## A table of crystals that contain oxygen with their density of states near the Fermi level, maximum atomic spin moment and degree of spin polarisation near the Fermi level

Using SIESTA with vdW-DF-cx, the density of states near the Fermi level, maximum atomic spin moment and degree of spin polarisation near the Fermi level were calculated for each of 10 crystals that contain oxygen, and the table records the results. We took the crystal structures as previously relaxed with PBE.

| crystal | DOS within 0.2 eV of the Fermi level (states/eV per atom) | max. spin moment of an atom (μB) | degree of spin polarisation (%) |
|---|---|---|---|
| RuSnPb2O6 (Pmm2) | 0.4 | 0.859 | 7.3 |
| K2IrMoO6 (P4/mmm) | 0.4 | 0.290 | 9.9 |
| BaHfTi2O6 (R32) | 0.4 | 0.696 | 53.3 |
| HfTi2PbO6 (R32) | 0.5 | 0.623 | 41.2 |
| Ba2TaFeO6 (P4/mmm) | 0.2 | 3.543 | 57.0 |
| SrRuO3 (cubic perovskite) | 0.6 | 1.117 | 6.5 |
| SrHfTi2O6 (R32) | 0.4 | 0.635 | 47.6 |
| CrFe3O6 (R3) | 0.6 | 3.615 | 7.9 |
| SrRuO3 (I4/mcm) | 0.6 | 1.056 | 18.5 |
| La2MnFeO6 (P4/mmm) | 0.3 | 3.057 | 43.0 |

The highest degree of spin polarisation near the Fermi level in the table belonged to Ba2TaFeO6, at 57.0 %, while SrRuO3 (cubic perovskite) had the lowest degree of spin polarisation near the Fermi level, at 6.5 %. Crystals with a higher degree of spin polarisation near the Fermi level mostly had a lower density of states near the Fermi level, though the tendency was not strict. This did not hold for SrRuO3 (I4/mcm) and RuSnPb2O6. Although the degree of spin polarisation near the Fermi level was higher for SrRuO3 (I4/mcm) (18.5 %) than for RuSnPb2O6 (7.3 %), the density of states near the Fermi level of SrRuO3 (I4/mcm) (0.6 states/eV per atom) was higher than that of RuSnPb2O6 (0.4 states/eV per atom). Taking only the 3 crystals that contain ruthenium, we obtained a mean degree of spin polarisation near the Fermi level of 10.8 %, compared with 37.1 % for all others.